Computed substitution energy, distance to the site's neighbours and density of states near the Fermi level of tin-doped crystals

The table lists the substitution energy, distance to the site's neighbours and density of states near the Fermi level of 11 tin-doped crystals, calculated with PBE in Quantum ESPRESSO.

| crystal | crystal structure | defect | substitution energy (eV) | mean distance to neighbours (Å) | DOS within 0.4 eV of the Fermi level (states/eV per atom) |
|---|---|---|---|---|---|
| TiN | rock salt | Sn-doped, cell of 32 atoms | 6.571 | 2.1654 | 0.39 |
| ZrHf3N4 | Pm-3m | Sn-doped, cell of 32 atoms | 6.193 | 2.2986 | 0.32 |
| NbWCN | P3m1 | Sn-doped, cell of 36 atoms | 4.999 | 2.3051 | 0.33 |
| RuSi | CsCl type | Sn-doped, cell of 32 atoms | 2.207 | 2.6409 | 0.17 |
| CaPd2Ge2 | I4/mmm | Sn-doped, cell of 25 atoms | 0.240 | 2.7081 | 0.48 |
| KCu4As2 | R-3m | Sn-doped, cell of 28 atoms | 0.606 | 2.7423 | 0.27 |
| In3Sb2P | P3m1 | Sn-doped, cell of 24 atoms | 0.448 | 2.7967 | 0.13 |
| Pd4Si3Ge | R3 | Sn-doped, cell of 32 atoms | 0.269 | 2.9213 | 0.38 |
| Nb | bcc | Sn-doped, cell of 32 atoms | -0.660 | 2.9254 | 1.25 |
| MgAl | R-3m | Sn-doped, cell of 32 atoms | -0.205 | 3.1139 | 0.44 |
| Cd | hcp | Sn-doped, +2% biaxial strain in the (0001) plane, cell of 36 atoms | 0.285 | 3.1887 | 0.37 |

The largest distance to the site's neighbours in the table was found for Sn-doped Cd, at 3.1887 Å, and the smallest for Sn-doped TiN, at 2.1654 Å. The distance to the site's neighbours tended to fall as the substitution energy rose. The comparison of Sn-doped In3Sb2P with Sn-doped CaPd2Ge2 ran counter to this: a substitution energy of 0.448 eV against 0.240 eV came with a distance to the site's neighbours of 2.7967 Å against 2.7081 Å, so the distance to the site's neighbours of Sn-doped In3Sb2P was larger. The 3 crystals that contain nitrogen had a mean distance to the site's neighbours of 2.2564 Å, compared with 2.8797 Å for the others.